# Results for films that contain oxygen: electron affinity, band gap and surface energy

This memo covers 17 films that contain oxygen. For each, electron affinity, band gap and surface energy were calculated with PBEsol, using the unnamed code.

```
crystal         crystal structure    film  electron affinity (eV)  band gap (eV)  surface energy (J/m²)
Ba2SnPbO6(100)               I4/m   8.9 Å                   5.438           0.49                   0.97
WSiO4(110)                 I4_1md   8.7 Å                   4.415           0.34                   0.63
ZrHf3O8(100)                 Cmmm  10.3 Å                   4.400           2.55                   1.22
SrBiClO2(100)                Cmcm  11.4 Å                   4.346           1.56                   0.93
TiO2(110)                I4_1/amd   4.0 Å                   4.121           1.89                   1.59
ScVO4(101)                 I4_1/a  13.2 Å                   4.048           2.50                   0.83
Li3SbO4(100)               I4/mmm  10.4 Å                   4.027           1.78                   0.66
KLaTi2O6(100)               I-42m  10.9 Å                   3.771           2.43                   0.94
Si2N2O(010)                Cmc2_1   5.5 Å                   3.763           2.64                   2.16
ScHfTaO6(100)              P4_2nm   4.8 Å                   3.713           4.03                   1.18
MgSc2GeO6(010)             P2_1/c  10.6 Å                   3.299           3.11                   1.50
SrNiO3(10-10)              P6_3mc  13.9 Å                   3.111           1.03                   0.64
TaAlO4(001)                  C2/m  18.4 Å                   3.068           3.84                   0.89
YPO4(110)                I4_1/amd   7.3 Å                   2.635           4.74                   0.95
CaSO4(100)                   Cmcm   3.5 Å                   1.962           5.19                   0.36
Ba3MoO6(010)                 C2/m   6.0 Å                   1.705           2.66                   0.53
Li2SO4(001)                P2_1/c   7.9 Å                   1.181           5.82                   0.26
```

Sorting by electron affinity roughly reverses the order by band gap. A larger electron affinity mostly means a smaller band gap. ZrHf3O8(100) and SrNiO3(10-10) go against this. ZrHf3O8(100) has the larger electron affinity (4.400 eV against 3.111 eV), yet its band gap is larger: 2.55 eV against 1.03 eV. ScHfTaO6(100) and Ba3MoO6(010) are another exception. ScHfTaO6(100) has the larger electron affinity (3.713 eV against 1.705 eV), but its band gap is larger (4.03 eV against 2.66 eV). The band gap of Li2SO4(001) is the largest in the set (5.82 eV). The band gap of WSiO4(110) is the smallest (0.34 eV).